### Crystals of space group Pmm2: longitudinal speed of sound, mean nearest-neighbour distance and bulk modulus

The following values of the longitudinal speed of sound, mean nearest-neighbour distance and bulk modulus refer to 10 crystals of space group Pmm2 and were obtained from SevenNet-l3i5 calculations performed with SevenNet. The mean atomic mass is included for reference. It is derived from the composition, not calculated.

| crystal | mean atomic mass (u) | longitudinal speed of sound (km/s) | mean nearest-neighbour distance (Å) | bulk modulus (GPa) |
|---|---|---|---|---|
| In3Sb2P | 103.16 | 3.572 | 2.722 | 42.99 |
| TiSnPb2O6 | 67.70 | 3.578 | 2.071 | 62.91 |
| MnFe2Ni7Pd2 | 65.86 | 5.242 | 2.515 | 168.17 |
| Ti2VWSi4 | 55.36 | 6.298 | 2.566 | 168.79 |
| MnFe2Co5Pd4 | 73.91 | 5.199 | 2.520 | 179.31 |
| CoNiCuPd | 71.90 | 5.167 | 2.487 | 180.86 |
| Al4NiRh2Ir | 70.58 | 5.502 | 2.564 | 205.32 |
| TiCrN2 | 31.97 | 9.149 | 2.055 | 312.09 |
| IrRu11 | 108.67 | 5.813 | 2.667 | 317.91 |
| WMoN2 | 76.95 | 6.069 | 2.195 | 340.35 |

Crystals with a higher bulk modulus tend, on the whole, to have a higher longitudinal speed of sound as well. An exception is Al4NiRh2Ir compared with Ti2VWSi4: its bulk modulus is higher, 205.32 GPa against 168.79 GPa, yet its longitudinal speed of sound, 5.502 km/s, is lower than the 6.298 km/s of Ti2VWSi4. With almost equal bulk modulus, namely 312.09 GPa for TiCrN2 and 317.91 GPa for IrRu11, the two crystals nevertheless show a clear difference in longitudinal speed of sound: 9.149 km/s and 5.813 km/s.